Calculations with the unnamed code at the PBEsol level furnish the volume per atom and density of the 19 crystals of two elements collected in the following table. The mean atomic mass depends only on the formula and is therefore not a calculated quantity.

```
crystal               mean atomic mass (u)  volume per atom (Å³)  density (g/cm³)
PtTe (NiAs type)                       161                  21.4            12.51
WTe (P4/nmm)                           156                  24.9            10.37
CuAu (R-3m)                            130                  14.5            14.94
Hf3C2 (R-3m)                           112                  14.6            12.74
NiSb2 (Pnnm)                           101                  20.6             8.11
NiSb (zinc blende)                      90                  22.3             6.72
CuPd (R-3m)                             85                  13.1            10.77
CsCl (zinc blende)                      84                  56.2             2.49
Al2Pt (antifluorite)                    83                  17.1             8.07
NaI (rock salt)                         75                  32.8             3.79
FeGe (P6/mmm)                           64                  13.8             7.74
RbCl (rock salt)                        60                  35.1             2.86
Fe3Ge (Cu3Au type)                      60                  11.5             8.67
MgSe (rock salt)                        52                  20.2             4.24
Al3Ni5 (Amm2)                           47                  11.3             6.87
CuO (zinc blende)                       40                  11.0             6.00
Ti3Al5 (P4/mmm)                         35                  15.6             3.70
SiO2 (P4_2/nmc)                         20                  11.4             2.92
BN (P6_3mc)                             12                   5.9             3.52
```

The density is highest for CuAu, with 14.94 g/cm³, and lowest for CsCl, with 2.49 g/cm³. There is a general tendency for the density to be higher in those crystals whose mean atomic mass is higher.

Compare CsCl with Al3Ni5: the mean atomic mass is higher for CsCl (84 u, against 47 u), whereas the density is lower (2.49 g/cm³, against 6.87 g/cm³). Why should CsCl be less dense than Al3Ni5 when its atoms are heavier? The answer is the volume per atom, 56.2 Å³ for CsCl as against 11.3 Å³, which more than offsets the greater mass. Those crystals that contain copper, 3 in number, average 10.57 g/cm³ in density, whereas the rest average 6.58 g/cm³. With mean atomic masses of 85 u and 84 u, CuPd and CsCl are hardly distinguishable in this respect, yet the density is 10.77 g/cm³ for the one and 2.49 g/cm³ for the other.